## Calculated maximum atomic spin moment and maximum gap near the Fermi level of point defects in crystals that contain selenium

The table lists the maximum atomic spin moment and maximum gap near the Fermi level of 7 point defects in crystals that contain selenium, all calculated with HSE03 in VASP. Before these calculations, all structures were relaxed with PBE.

```
crystal     crystal structure                                                               defect  max. spin moment of an atom (μB)  max. gap near the Fermi level (eV)
GeSe                        –                                    Sb-doped, sheet, cell of 32 atoms                              0.27                               1.331
ZnCdSe2                Pmc2_1                                         Cd vacancy, cell of 31 atoms                              0.23                               1.389
Ga4In2SeS5                  –                                    Cd-doped, sheet, cell of 36 atoms                              0.18                               1.443
LiPSe2                     Cc  As-doped, +2.4% biaxial strain in the (100) plane, cell of 32 atoms                              0.23                               0.561
SnSe2                       –                                                      8.33% Bi, sheet                              0.08                               0.775
Hf3Se2S4                    –                                    Br-doped, sheet, cell of 27 atoms                              0.12                               1.329
RuSe2                    Pnnm                                                              6.25% I                              0.29                               0.737
```

Between the maximum gap near the Fermi level and the maximum atomic spin moment, no clear relation can be seen in these results.